# Table of distance to the site's neighbours, maximum gap near the Fermi level and substitution energy for point defects in crystals that contain gallium

The table below lists the distance to the site's neighbours, maximum gap near the Fermi level and substitution energy of 9 point defects in crystals that contain gallium, calculated with PBE in the unnamed code.

| crystal | crystal structure | defect | mean distance to neighbours (Å) | max. gap near the Fermi level (eV) | substitution energy (eV) |
|---|---|---|---|---|---|
| AlGaO3 | R3c | Pb-doped, cell of 40 atoms | 2.265 | 1.81 | 7.91 |
| Sc3GaO6 | R-3 | Pb-doped, cell of 40 atoms | 2.321 | 2.25 | 7.67 |
| AlGaGeO5 | Pc | Cd-doped, cell of 32 atoms | 2.233 | 2.37 | 3.68 |
| AlGa3O6 | R3 | Sn-doped, cell of 40 atoms | 2.153 | 2.54 | 2.72 |
| Al2GaP3 | Cm | Sn-doped, cell of 24 atoms | 2.575 | 1.12 | 1.99 |
| Ga2TeS2 | I4_1md | Pb-doped, cell of 30 atoms | 2.843 | 1.01 | 1.50 |
| GaInO3 | C2/m | Ge-doped, cell of 30 atoms | 1.812 | 1.23 | 1.26 |
| GaInCdSe4 | I-4 | Zn-doped, cell of 35 atoms | 2.483 | 1.10 | 1.08 |
| GaCd2CuS4 | I-42m | Mg-doped, cell of 40 atoms | 2.488 | 0.43 | -1.12 |

The substitution energy and the maximum gap near the Fermi level tend to rise together: a higher substitution energy usually comes with a larger maximum gap near the Fermi level. Pb-doped AlGaO3 goes against this trend. Its substitution energy is higher than that of Sn-doped AlGa3O6, 7.91 eV against 2.72 eV. Yet its maximum gap near the Fermi level is smaller, 1.81 eV against 2.54 eV. All defects here are neutral. Their energies refer to atoms exchanged with the pure elements.